Volume per atom, density and formation energy of crystals that contain lead

I run rev-vdW-DF2 calculations in VASP for 20 crystals that contain lead, and the table shows the resulting volume per atom, density and formation energy. The mean atomic mass is not a calculated result. It follows from the formula alone.

\begin{tabular}{lrrrrr}
\hline
crystal & structure & volume per atom (Å³) & density (g/cm³) & mean atomic mass (u) & formation energy (eV/atom) \\
\hline
SnPb3O6 & R3 & 16.601 & 8.365 & 83.63 & -1.351 \\
Ge3Pb5O8 & Cm & 17.744 & 8.082 & 86.37 & -1.191 \\
ZrTi2Pb3O9 & P4mm & 13.347 & 7.901 & 63.50 & -2.575 \\
PbBi4Te7 & P-3m1 & 34.654 & 7.732 & 161.36 & -0.256 \\
Mn2PbP2 & P6\_3/mmc & 16.415 & 7.668 & 75.80 & 0.085 \\
SnPb3TeSe3 & Pm & 30.441 & 7.533 & 138.10 & -0.481 \\
HfMoPb2S4 & P-6m2 & 22.524 & 7.530 & 102.14 & -0.930 \\
Ge3Sn4Pb4C5 & P3m1 & 21.855 & 7.511 & 98.85 & 0.910 \\
VPbCO & P3m1 & 15.844 & 7.497 & 71.54 & -0.505 \\
GePbO2 & Cm & 17.525 & 7.387 & 77.96 & -1.183 \\
Sn2Pb2Te3Se & Pm & 32.153 & 7.189 & 139.20 & -0.344 \\
Zn3PbO4 & R3m & 13.627 & 7.118 & 58.42 & -1.408 \\
Ba3PbO4 & Amm2 & 20.463 & 6.930 & 85.40 & -2.434 \\
Mo2GePbTe6 & R3 & 29.836 & 6.886 & 123.73 & 0.043 \\
SiPbC2 & Pmm2 & 15.783 & 6.821 & 64.83 & 0.839 \\
Zn2Ge3Pb3O8 & P4mm & 16.747 & 6.806 & 68.64 & -1.165 \\
TiPbSe3 & R3m & 24.899 & 6.562 & 98.40 & -0.774 \\
Zr2Pb2Se5S & Pm & 26.859 & 6.329 & 102.38 & -0.994 \\
ZnPbS2 & P4mm & 22.675 & 6.164 & 84.17 & -0.456 \\
SiPbAs2 & R3m & 29.315 & 5.454 & 96.28 & 0.134 \\
\hline
\end{tabular}

As a rule, though not a strict one, a crystal with a larger volume per atom also has a higher mean atomic mass. Compare SiPbAs2 with HfMoPb2S4. The volume per atom is 29.315 Å³ for SiPbAs2 and 22.524 Å³ for HfMoPb2S4. The mean atomic mass is 96.28 u and 102.14 u. So SiPbAs2 has the larger volume per atom and yet the lower mean atomic mass. Averaged over the crystals that contain tellurium, 4 in all, the volume per atom is 31.771 Å³. For the rest it is 19.514 Å³. Calculations of this kind cannot show that all of these crystals can be made. Some of them exist only on paper.